On the density of states near the Fermi level and volume per atom of crystals that contain germanium

The table lists the density of states near the Fermi level and volume per atom of 6 crystals that contain germanium, calculated with WC in SIESTA.

```
crystal           DOS within 0.2 eV of the Fermi level (states/eV per atom)  volume per atom (Å³)
Co2Ni2Si3Ge (Pm)                                                      0.368                12.061
NiGe (Pnma)                                                           0.312                13.342
ZnGeS2 (R-3m)                                                         0.063                17.743
GeP3 (R-3m)                                                           0.217                17.475
CoNiSiGe (P2_1)                                                       0.450                11.601
Pd2Pt2Si3Ge (Pm)                                                      0.278                15.268
```

No crystal here exceeds ZnGeS2 in volume per atom, and none falls below CoNiSiGe. The crystal first in density of states near the Fermi level is last in volume per atom, and so on through the whole table. The mean volume per atom is 12.335 Å³ for the 3 crystals that contain nickel and 16.829 Å³ for the others.